Table of lattice parameter b, density and minimum direct gap for crystals of space group Amm2 that contain oxygen

Calculated values of the lattice parameter b, density and minimum direct gap for 12 crystals of space group Amm2 that contain oxygen are collected in the table. The calculations used PBE in ABINIT.

```json
[
  {"crystal": "TiGeO3", "b (Å)": 5.5868, "density (g/cm³)": 4.431, "minimum direct gap (eV)": 2.4},
  {"crystal": "NaNbO3", "b (Å)": 5.6607, "density (g/cm³)": 4.260, "minimum direct gap (eV)": 3.1},
  {"crystal": "BaZr2SnO6", "b (Å)": 5.9404, "density (g/cm³)": 5.896, "minimum direct gap (eV)": 3.5},
  {"crystal": "HfTiPb2O6", "b (Å)": 5.8140, "density (g/cm³)": 8.778, "minimum direct gap (eV)": 2.8},
  {"crystal": "SrTiO3", "b (Å)": 5.5824, "density (g/cm³)": 4.965, "minimum direct gap (eV)": 2.6},
  {"crystal": "BaCaZr2O6", "b (Å)": 5.8911, "density (g/cm³)": 5.125, "minimum direct gap (eV)": 3.7},
  {"crystal": "Ba2HfTiO6", "b (Å)": 5.8816, "density (g/cm³)": 7.004, "minimum direct gap (eV)": 3.2},
  {"crystal": "CsNbO3", "b (Å)": 7.2223, "density (g/cm³)": 4.696, "minimum direct gap (eV)": 4.2},
  {"crystal": "Sr2HfTiO6", "b (Å)": 5.7624, "density (g/cm³)": 6.160, "minimum direct gap (eV)": 3.3},
  {"crystal": "MgZn2CdO4", "b (Å)": 7.9698, "density (g/cm³)": 4.941, "minimum direct gap (eV)": 0.8},
  {"crystal": "Zn3CdO4", "b (Å)": 6.7262, "density (g/cm³)": 5.790, "minimum direct gap (eV)": 0.2},
  {"crystal": "CaTi2SnO6", "b (Å)": 7.5641, "density (g/cm³)": 4.390, "minimum direct gap (eV)": 1.9}
]
```

In this table, no clear link between the lattice parameter b and the minimum direct gap can be seen. For the lattice parameter b, the extremes are MgZn2CdO4 at 7.9698 Å and SrTiO3 at 5.5824 Å.